### Mean nearest-neighbour distance, formation energy and density calculated for crystals of two elements

In this example, 9 crystals of two elements are compared. Their mean nearest-neighbour distance, formation energy and density were calculated with PET-MAD-S 1.6+D3(BJ), using UPET. The mean atomic mass in the table is not a result of the calculations. It follows directly from the formula.

```
crystal           mean nearest-neighbour distance (Å)  formation energy (eV/atom)  mean atomic mass (u)  density (g/cm³)
LiBr (wurtzite)                                 2.505                     -1.8927                 43.42             2.98
NaBr (rock salt)                                2.945                     -1.9777                 51.45             3.34
Sr3P4 (Fdd2)                                    2.580                     -1.1712                 55.25             3.60
SrF2 (Pmc2_1)                                   2.409                     -4.0883                 41.87             4.10
Ge3N4 (P31c)                                    1.827                     -0.2384                 39.13             5.30
Ge3N4 (P6_3/m)                                  1.828                     -0.2382                 39.13             5.32
GaN (rock salt)                                 2.103                     -0.2867                 41.87             7.48
WS2 (R3m)                                       2.408                     -1.0146                 82.65             7.68
AuBr (I4_1/amd)                                 2.422                     -0.2308                138.44             8.27
```

A higher density mostly goes with a higher formation energy in this table, but not in every case. The trend does not hold everywhere. Compared with LiBr, SrF2 has a higher density (4.10 g/cm³ against 2.98 g/cm³), but its formation energy is lower (-4.0883 eV/atom against -1.8927 eV/atom). For the 3 crystals that contain nitrogen, the formation energy averages -0.2544 eV/atom. The remaining crystals average -1.7292 eV/atom.